Point defects in crystals that contain bismuth: distance to the site's neighbours and maximum gap near the Fermi level

The following 8 point defects in crystals that contain bismuth are listed with their distance to the site's neighbours and maximum gap near the Fermi level, as calculated in VASP with r2SCAN.

| crystal | crystal structure | defect | mean distance to neighbours (Å) | max. gap near the Fermi level (eV) |
|---|---|---|---|---|
| K2NbBiO6 | Fm-3m | Mo-doped, cell of 40 atoms | 1.9645 | 0.6 |
| BiVO4 | I4_1/a | Si-doped, cell of 24 atoms | 2.1288 | 1.2 |
| BiSbO4 | Cmmm | Cl-doped, cell of 24 atoms | 2.5105 | 1.1 |
| Sc2BiSbTe6 | – | Br-doped, sheet, cell of 20 atoms | 2.8500 | 1.2 |
| SnBiSbSe4 | – | Cd-doped, sheet, cell of 28 atoms | 2.9212 | 0.7 |
| InBi2SbTe6 | – | Zr-doped, sheet, cell of 20 atoms | 2.9387 | 0.4 |
| ScBiSO2 | P-6m2 | P-doped, cell of 30 atoms | 2.9806 | 1.8 |
| Ge2Bi2Se5 | – | 20% Br, sheet | 3.0503 | 1.0 |

Sorting by distance to the site's neighbours gives no clear pattern in maximum gap near the Fermi level. Similar distance to the site's neighbours, different maximum gap near the Fermi level: Zr-doped InBi2SbTe6 (2.9387 Å, 0.4 eV) and P-doped ScBiSO2 (2.9806 Å, 1.8 eV).